**Calculated band gaps of crystals that contain silver**

For 8 crystals that contain silver, the band gaps were computed with HSE06@PBE. The program used was GPAW. The table summarises the results. Before these calculations were made, the structures were relaxed with r2SCAN+D3(BJ). The column of mean atomic masses requires no calculation of this kind, since it is determined by the formula alone.

| crystal | mean atomic mass (u) | band gap (eV) |
|---|---|---|
| Ag2Bi2SO3 (Imm2) | 89.22 | 0.8 |
| AgBiPCl (R3m) | 95.82 | 1.0 |
| AgSbP2Se6 (C2) | 76.54 | 1.6 |
| AgBiP2Se6 (R-3) | 85.26 | 2.0 |
| Ag2TeO3 (Pma2) | 65.22 | 2.4 |
| MgAg2F12 (P-4m2) | 31.20 | 2.7 |
| AgBiCl2O (Cmcm) | 80.75 | 2.7 |
| AgNO2 (Imm2) | 38.47 | 2.8 |

Among these crystals, the band gap is largest for AgNO2 and smallest for Ag2Bi2SO3, with values of 2.8 eV and 0.8 eV respectively. The table suggests an inverse connection between band gap and mean atomic mass. Crystals with a larger band gap usually show a lower mean atomic mass.

Not every crystal fits this picture. For AgBiCl2O the band gap is 2.7 eV, which is larger than the 2.4 eV of Ag2TeO3, but for Ag2TeO3 the mean atomic mass is 65.22 u, and that of AgBiCl2O, 80.75 u, is higher. It is useful to divide the table into two groups. For the 4 crystals that contain bismuth, the mean band gap is 1.6 eV. For the other crystals it is 2.4 eV.